## A look at lattice parameter a and density across crystals of the CdI2 type

Below you'll find the lattice parameter a and density of 7 crystals of the CdI2 type. Everything was calculated in VASP 6.6.1 at the r2SCAN level. The mean atomic mass follows directly from the chemical formula, so no calculation was needed for it.

| crystal | mean atomic mass (u) | a (Å) | density (g/cm³) |
|---|---|---|---|
| BaPb2 | 183.9 | 4.9233 | 8.039 |
| Pt2O | 135.4 | 3.4145 | 16.736 |
| Ta2C | 124.6 | 3.1141 | 14.949 |
| Hf2O | 124.3 | 3.1966 | 13.625 |
| Nb2C | 65.9 | 3.1325 | 7.761 |
| ZnAl2 | 39.8 | 2.7926 | 4.262 |
| V2C | 38.0 | 2.8805 | 5.848 |

In most cases, a crystal with a larger lattice parameter a also has a higher mean atomic mass. One exception is Hf2O against Ta2C: Hf2O has the larger lattice parameter a (3.1966 Å versus 3.1141 Å), but its mean atomic mass is lower, 124.3 u versus 124.6 u. Here lattice parameter a neither rises nor falls all the way as one element moves down its group: V2C 2.8805 Å, Nb2C 3.1325 Å, Ta2C 3.1141 Å. With lattice parameter a at 3.1141 Å and 3.1325 Å, Ta2C and Nb2C are practically twins there, but not in mean atomic mass, where they have 124.6 u and 65.9 u.